This update covers 13 sheets that contain molybdenum, with the band gap and energy above the bulk of each calculated with r2SCAN+D3(BJ) in GPAW.

| crystal | form | band gap (eV) | energy above the bulk (J/m²) |
|---|---|---|---|
| W3MoTeS7 | single layer | 1.8 | 0.429 |
| Mo4Te2SeS5 | single layer | 1.5 | 0.431 |
| W2MoSe3S3 | single layer | 1.7 | 0.432 |
| WMo3Se7S | single layer | 1.6 | 0.439 |
| WMo3S8 | single layer | 1.8 | 0.442 |
| Mo4Se5S3 | 2 layers | 1.2 | 0.446 |
| WMo2Se6 | 2 layers | 1.3 | 0.458 |
| WMoSe2S2 | 3 layers | 1.1 | 0.464 |
| ReMoSe4 | single layer | 0.0 | 0.466 |
| WMoSeS3 | 3 layers | 0.6 | 0.481 |
| TaMoS4 | 2 layers | 0.0 | 0.489 |
| VMoS4 | 2 layers | 0.0 | 0.495 |
| TiMoTe4 | single layer | 0.0 | 0.572 |

Of the crystals in the table, TiMoTe4 has the highest energy above the bulk, at 0.572 J/m², and W3MoTeS7 the lowest, at 0.429 J/m². As a rough rule here, the higher the energy above the bulk, the smaller the band gap.

A case that breaks the pattern is WMo3S8 next to Mo4Te2SeS5. Its energy above the bulk is higher, 0.442 J/m² compared with 0.431 J/m², and still its band gap is larger, 1.8 eV compared with 1.5 eV. The energy above the bulk barely separates WMoSe2S2 from ReMoSe4, at 0.464 J/m² and 0.466 J/m², while the band gap does, at 1.1 eV and 0.0 eV. If we take only the 10 crystals that contain sulfur, their mean energy above the bulk is 0.455 J/m², while the rest of the table averages 0.499 J/m².